### A survey of basal-plane product of resistivity and mean free path, c-axis Drude plasma energy and volume per atom in crystals of four elements

For 6 crystals of four elements we collect here the basal-plane product of resistivity and mean free path, c-axis Drude plasma energy and volume per atom, obtained from calculations with PBEsol in the unnamed code.

| crystal | basal-plane product of resistivity and mean free path (×10⁻¹⁶ Ω m²) | c-axis Drude plasma energy (eV) | volume per atom (Å³) |
|---|---|---|---|
| CoNiCuMo (I-4m2) | 6.907 | 2.0 | 11.62 |
| NbVPC (R3m) | 9.324 | 3.4 | 12.26 |
| TaNb2CN2 (P3m1) | 10.954 | 2.1 | 10.84 |
| ZrNbMoC2 (R3m) | 16.914 | 3.7 | 12.95 |
| NbCuPtRu (P4mm) | 27.232 | 3.3 | 14.42 |
| TiAlCN (R3m) | 76.276 | 1.9 | 9.33 |

In this set, no crystal exceeds NbCuPtRu in volume per atom (14.42 Å³), and none falls below TiAlCN (9.33 Å³). As a rule, crystals with a larger volume per atom also tend to have a higher c-axis Drude plasma energy, though the tendency is not strict. The tendency breaks down for CoNiCuMo and TaNb2CN2: CoNiCuMo has the larger volume per atom of the two (11.62 Å³ against 10.84 Å³), yet its c-axis Drude plasma energy (2.0 eV) is lower than that of TaNb2CN2 (2.1 eV).